### Computed density of states near the Fermi level, distance to the site's neighbours and change in volume per atom for a set of point defects in crystals that contain molybdenum

Using HSE06 calculations run in the unnamed plane-wave code, the density of states near the Fermi level, distance to the site's neighbours and change in volume per atom were determined for 12 point defects in crystals that contain molybdenum. The results are shown below.

| crystal | crystal structure | defect | DOS within 0.4 eV of the Fermi level (states/eV per atom) | mean distance to neighbours (Å) | change in volume (%) |
|---|---|---|---|---|---|
| GaMo2C | P6_3/mmc | Ge-doped, cell of 32 atoms | 0.429 | 2.87 | 0.088 |
| Mo3Ge | Pm-3n | 8.33% W | 0.399 | 2.85 | 0.143 |
| Mo | bcc | 3.12% Sr | 0.442 | 2.84 | 1.778 |
| Mo3Sn | Pm-3n | In-doped, cell of 32 atoms | 0.454 | 2.83 | -0.084 |
| Al2WMo5 | P-4m2 | Mn-doped, cell of 32 atoms | 0.388 | 2.83 | -1.110 |
| Nb3Mo13 | Pm-3m | Ti-doped, cell of 32 atoms | 0.416 | 2.75 | 0.126 |
| MoP | WC type | Sr-doped, cell of 36 atoms | 0.317 | 2.63 | 3.466 |
| MoSi2 | I4/mmm | W-doped, cell of 27 atoms | 0.058 | 2.60 | 0.114 |
| Mo5Si3 | I4/mcm | 10% V | 0.425 | 2.48 | -1.249 |
| MoP2 | Cmc2_1 | Ru-doped, cell of 36 atoms | 0.105 | 2.47 | -0.291 |
| MoN | P6_3/mmc | 25% Na | 0.115 | 2.43 | 4.826 |
| TaMoN | P4/nmm | 12.5% As | 0.198 | 2.42 | 5.358 |

On the whole, the distance to the site's neighbours follows the density of states near the Fermi level, with crystals of higher density of states near the Fermi level mostly showing a larger distance to the site's neighbours. Comparing Mo5Si3 with 10% V with Mn-doped Al2WMo5 shows a departure from the tendency: Mo5Si3 with 10% V has the higher density of states near the Fermi level (0.425 states/eV per atom versus 0.388 states/eV per atom) but the smaller distance to the site's neighbours (2.48 Å versus 2.83 Å).